Using VASP 6.6.1 with PBE+D3(BJ), we obtained the shear modulus and Poisson's ratio of 8 crystals of space group P2/m, listed in the table below.

| crystal | shear modulus (GPa) | Poisson's ratio |
|---|---|---|
| ScAgBr4 | 7 | 0.318 |
| MnPbI2Cl2 | 9 | 0.282 |
| MgZnI4 | 10 | 0.270 |
| CaZnCl4 | 11 | 0.287 |
| MgZnBr4 | 11 | 0.276 |
| ZrSnSe2S2 | 19 | 0.273 |
| ZrPtS4 | 26 | 0.245 |
| PtSnS4 | 30 | 0.227 |

In most pairs of crystals, the one with the higher shear modulus has the lower Poisson's ratio. CaZnCl4 and MgZnI4 go against this tendency. CaZnCl4 has the higher shear modulus (11 GPa against 10 GPa), yet its Poisson's ratio, 0.287, is higher than that of MgZnI4, 0.270.

Averaged over the 3 crystals that contain sulfur, the shear modulus is 25 GPa. The remaining crystals average 10 GPa. The shear modulus spans from 7 GPa for ScAgBr4 to 30 GPa for PtSnS4.